Calculated maximum atomic spin moment and maximum gap near the Fermi level for point defects in crystals that contain oxygen

This table gives calculated values of the maximum atomic spin moment and maximum gap near the Fermi level for 16 point defects in crystals that contain oxygen, obtained with LAK in VASP 6.6.1. Structural relaxation preceded the calculations and was done with r2SCAN.

```
crystal   crystal structure                                      defect  max. spin moment of an atom (μB)  max. gap near the Fermi level (eV)
MgTiO3                  R3c                  Ta-doped, cell of 40 atoms                              0.19                                 4.0
LiTaO3                  R3c                  Al-doped, cell of 40 atoms                              0.52                                 3.2
SrMoO4               I4_1/a                Sr vacancy, cell of 23 atoms                              0.52                                 3.2
Si2N2O               Cmc2_1                  Rh-doped, cell of 30 atoms                              0.53                                 2.5
MgSiO3                 C2/c                  Sb-doped, cell of 60 atoms                              0.23                                 2.5
NiCO3                  R-3c            O interstitial, cell of 41 atoms                              1.73                                 2.3
ScAsO4             I4_1/amd            H interstitial, cell of 37 atoms                              0.26                                 2.0
SiO2               P4_12_12                                      25% Fe                              3.36                                 2.0
MgCdS2O8               Amm2                                     12.5% N                              0.58                                 2.0
MgZn2O3                Pmm2  Zn vacancy (site 1 of 3), cell of 23 atoms                              0.38                                 2.0
SrTiO3               I4/mcm                                     16.7% N                              0.58                                 0.9
GeSn3O8                Immm  Sn vacancy (site 2 of 2), cell of 23 atoms                              0.72                                 0.9
CdSnO3                  R-3                  Bi-doped, cell of 40 atoms                              0.14                                 0.9
Mg2V2O7                 P-1                                    7.14% As                              0.91                                 0.9
MgZn3O4                P3m1                                    16.7% Ag                              0.54                                 0.7
Zn2Ni3O8             P6_3mc  Zn vacancy (4-fold site), cell of 25 atoms                              0.46                                 0.3
```

No crystal in the table exceeds the maximum atomic spin moment of SiO2 with 25% Fe, which is 3.36 μB, and none falls below that of Bi-doped CdSnO3, which is 0.14 μB. In this set of crystals, maximum atomic spin moment and maximum gap near the Fermi level appear to be unrelated.